# Crystals that contain carbon: net spin moments per atom

Using SIESTA with revPBE, we calculated the net spin moments per atom of 9 crystals that contain carbon. The table summarises these values. The crystal structures used here had been relaxed beforehand with PBEsol. The mean atomic mass is simply worked out from the formula, so it is not a result of the calculations.

| crystal | structure | net moment per atom (μB) | mean atomic mass (u) |
|---|---|---|---|
| V3C2F | P-4m2 | 0.3 | 32.64 |
| Cr3C2F | P-4m2 | 0.6 | 33.17 |
| Fe3C2F | P-4m2 | 0.5 | 35.09 |
| Fe3C | Pnma | 1.4 | 44.89 |
| TaV2CrC4 | C2/m | 0.2 | 47.86 |
| TaVCN | P4/mmm | 0.2 | 64.48 |
| FeRuTeC | Pmn2_1 | 0.0 | 74.13 |
| FeSbTeC | Pmn2_1 | 0.0 | 79.30 |
| FeIrTeC | Pmn2_1 | 0.0 | 96.92 |

Crystals with a higher mean atomic mass mostly have a smaller net spin moment per atom, although this is a tendency rather than a strict rule. An exception appears with Fe3C and V3C2F. The net spin moment per atom of Fe3C is larger (1.4 μB, against 0.3 μB for V3C2F), even though Fe3C has the higher mean atomic mass (44.89 u, against 32.64 u). The mean net spin moment per atom is 0.0 μB among the 3 crystals that contain tellurium and 0.5 μB among the rest.